Calculated density, volume per atom and net spin moment per atom of crystals of space group Imm2

The table lists the density, volume per atom and net spin moment per atom of 8 crystals of space group Imm2, calculated with PBE in Quantum ESPRESSO.

\begin{tabular}{lrrr}
\hline
crystal & density (g/cm³) & volume per atom (Å³) & net moment per atom (μB) \\
\hline
MnCrSe2 & 5.9 & 18.8 & 1.96 \\
MnCrTe2 & 6.5 & 23.1 & 1.96 \\
MnCrS2 & 4.5 & 15.6 & 1.82 \\
NbVO4 & 3.2 & 18.1 & 0.33 \\
Ni4S5F3 & 3.6 & 17.2 & 0.25 \\
TaCrN2 & 11.2 & 9.7 & 0.16 \\
Sr2RhS2O2 & 4.8 & 18.7 & 0.12 \\
BeCo2O3 & 5.0 & 9.7 & 0.00 \\
\hline
\end{tabular}

The net spin moment per atom and the volume per atom tend to rise together. An exception: MnCrS2, with a larger net spin moment per atom than Sr2RhS2O2 (1.82 μB against 0.12 μB), has a volume per atom of 15.6 Å³, which is smaller than the 18.7 Å³ of Sr2RhS2O2. For the 3 crystals that contain manganese, the net spin moment per atom averages 1.91 μB, compared with 0.17 μB for all others.